The table holds calculated volume per atom and band gap of 6 crystals of space group I222 that contain sulfur. Method: PBEsol. Program: VASP. The column for mean atomic mass is not a result of the calculations. It is taken from the formula. PBEsol usually gives band gaps below the measured values. Limitation: the calculations do not establish that each crystal can be made. Some are purely hypothetical.

```
crystal    volume per atom (Å³)  mean atomic mass (u)  band gap (eV)
Na4ZnCdS4                22.112                 39.80          2.004
CaAg2SiS4                20.371                 51.52          0.389
CaAu2SiS4                22.163                 73.79          0.914
LiInAg6S4                22.582                 74.77          1.096
BaAg2SnS4                24.218                 75.00          0.271
GaTlS2                   22.820                 84.56          0.353
```

Crystals with a higher mean atomic mass mostly have a smaller band gap. LiInAg6S4 and CaAg2SiS4 break the trend. The mean atomic mass is higher for LiInAg6S4 (74.77 u) than for CaAg2SiS4 (51.52 u). The band gap is larger for LiInAg6S4 (1.096 eV) than for CaAg2SiS4 (0.389 eV). The band gap is largest for Na4ZnCdS4 (2.004 eV) and smallest for BaAg2SnS4 (0.271 eV). LiInAg6S4 and BaAg2SnS4 have nearly the same mean atomic mass, 74.77 u and 75.00 u. Their band gap differs clearly: 1.096 eV against 0.271 eV.